# Calculated values of distance to the site's neighbours and change in volume per atom across point defects in crystals that contain silicon

Using PBE as implemented in VASP, we computed the distance to the site's neighbours and change in volume per atom of 18 point defects in crystals that contain silicon. The table below summarizes these values.

\begin{tabular}{lrrrr}
\hline
crystal & crystal structure & defect & mean distance to neighbours (Å) & change in volume (\%) \\
\hline
Hf2Si2SeS & P4mm & Te-doped, cell of 24 atoms & 2.9429 & 18.3 \\
Mg8SiGe3 & Pm-3m & Ca-doped, cell of 24 atoms & 2.8531 & 2.7 \\
Ti4Si3Ge & P2/m & 8.33\% Al, −1\% biaxial strain in the (001) plane & 2.7564 & 0.4 \\
Ni6Pt2Si7Ge & Pm & 16.7\% Al & 2.7053 & 5.5 \\
Si7Sn & R3m & Bi-doped, cell of 32 atoms & 2.6566 & 0.3 \\
Ta3WSi2 & C2 & 25\% As & 2.6499 & 1.1 \\
Si3Ge & C2 & 12.5\% Sb & 2.6399 & 1.4 \\
ZnIr2Si2 & P-3m1 & 16.7\% Ge & 2.5340 & 0.4 \\
SiGe & zinc blende & Al-doped, cell of 32 atoms & 2.4696 & 0.6 \\
Si5Sn3 & Pm & 10\% B & 2.2471 & -5.6 \\
HfSiO4 & I4\_1/amd & Sc-doped, cell of 36 atoms & 2.2376 & 0.4 \\
ZnSiN2 & Cm & 12.5\% Au, +3\% biaxial strain in the (11-20) plane & 2.2058 & -0.4 \\
La3AgSiS7 & P6\_3 & 3.57\% P & 2.1833 & 0.2 \\
Ti3SiB2 & P6\_3/mmc & 25\% N & 2.1482 & -3.4 \\
Si4GeC3 & I-42m & N-doped, cell of 32 atoms & 1.9890 & -0.6 \\
Mg4Si3SnN8 & C2 & Ge-doped, cell of 32 atoms & 1.9032 & 1.4 \\
V2SiS2N2 & P-6m2 & O-doped, −2.4\% biaxial strain in the (0001) plane, cell of 28 atoms & 1.7398 & -1.5 \\
Si3Ge3N8 & P-6 & B-doped, cell of 28 atoms & 1.6242 & -2.3 \\
\hline
\end{tabular}

The largest change in volume per atom in the table belongs to Te-doped Hf2Si2SeS (18.3 %), and the smallest belongs to Si5Sn3 with 10% B (-5.6 %). As a rule, though not without exceptions, a larger distance to the site's neighbours goes along with a larger change in volume per atom in this set. The trend does not hold for Bi-doped Si7Sn and Ge-doped Mg4Si3SnN8. Although the distance to the site's neighbours of Bi-doped Si7Sn, 2.6566 Å, is larger than that of Ge-doped Mg4Si3SnN8, 1.9032 Å, its change in volume per atom is smaller, at 0.3 % against 1.4 %. Of the entries, 3 crystals contain sulfur, and their mean change in volume per atom is 5.7 %, whereas the remaining crystals average 0.1 %.